**Crystals of space group P3m1: calculated formation energies**

For 7 crystals of space group P3m1, the formation energies were determined by calculation. The method was PBEsol and the code was Quantum ESPRESSO 7.5. The mean atomic mass is not a calculated quantity but follows directly from the chemical formula.

| crystal | formation energy (eV/atom) | mean atomic mass (u) |
|---|---|---|
| InAgAu4Sn6 | -0.12 | 143.57 |
| Ge5Sn3 | 0.05 | 89.91 |
| AlCuAg2 | -0.04 | 76.57 |
| TaNb3N4 | -0.92 | 64.46 |
| Ga5SbAs2N4 | -0.20 | 56.35 |
| TiNb4VN6 | -1.32 | 46.21 |
| Ti2Al9Ni2Cu2 | -0.28 | 38.87 |

Ge5Sn3 shows the highest formation energy of the set (0.05 eV/atom). At the other end lies TiNb4VN6, with -1.32 eV/atom. A higher mean atomic mass is, for the most part, accompanied by a higher formation energy. Comparing InAgAu4Sn6 with Ge5Sn3 illustrates a departure from the trend. With a mean atomic mass of 143.57 u against 89.91 u, InAgAu4Sn6 might be expected to follow the pattern, yet its formation energy of -0.12 eV/atom is lower than the 0.05 eV/atom found for Ge5Sn3. The 3 crystals that contain nitrogen have a mean formation energy of -0.81 eV/atom, compared with -0.10 eV/atom for the remainder.